Properties of crystals that contain nitrogen: elastic constant C13, Young's modulus and elastic constant C11

In the following table, 17 crystals that contain nitrogen are compared by their elastic constant C13, Young's modulus and elastic constant C11, as calculated with PET-OMat-S in UPET.

| crystal | C13 (GPa) | Young's modulus (GPa) | C11 (GPa) |
|---|---|---|---|
| WMoN2 (P4/mmm) | 256.3 | 236 | 473 |
| TaMoN (P3m1) | 204.3 | 211 | 351 |
| HfNbAlN3 (P3m1) | 166.6 | 334 | 399 |
| Ta2NbN3 (P-6) | 159.9 | 440 | 504 |
| HfTiN2 (P4/mmm) | 130.1 | 358 | 443 |
| YSc2AlN4 (I4/mmm) | 118.5 | 317 | 319 |
| GaB2PN2 (I-4m2) | 116.0 | 360 | 404 |
| Ti2AlN (P6_3/mmc) | 86.6 | 259 | 272 |
| GaB2PN2 (P3m1) | 79.9 | 146 | 257 |
| Al4GaIn7N12 (P3m1) | 73.7 | 180 | 246 |
| Al2InP2N (I-4m2) | 72.1 | 113 | 164 |
| Al5Ga5C6N2 (P3m1) | 62.3 | 239 | 299 |
| Al3SbPN (P3m1) | 61.0 | 67 | 88 |
| Ga3P2N (P3m1) | 44.4 | 130 | 155 |
| Sc3N2 (R-3m) | 36.6 | 96 | 265 |
| Sc3Te3N (P-62m) | 20.3 | 44 | 81 |
| Sr6SbPN2 (P4/mmm) | 17.0 | 90 | 106 |

The highest Young's modulus belongs to Ta2NbN3 (440 GPa), the lowest to Sc3Te3N (44 GPa). Crystals with a higher Young's modulus generally have a higher elastic constant C11 as well. The tendency does not hold for HfNbAlN3 and WMoN2: HfNbAlN3 has the higher Young's modulus of the two, 334 GPa against 236 GPa, but its elastic constant C11, 399 GPa, is lower than that of WMoN2, 473 GPa. In the case of Ti2AlN and TaMoN, too, the expected relation does not hold. The Young's modulus of Ti2AlN is higher (259 GPa versus 211 GPa for TaMoN), but the elastic constant C11 of Ti2AlN is lower (272 GPa versus 351 GPa). WMoN2 and Al5Ga5C6N2 have nearly the same Young's modulus (236 GPa and 239 GPa), but their elastic constant C11 differs clearly: 473 GPa against 299 GPa.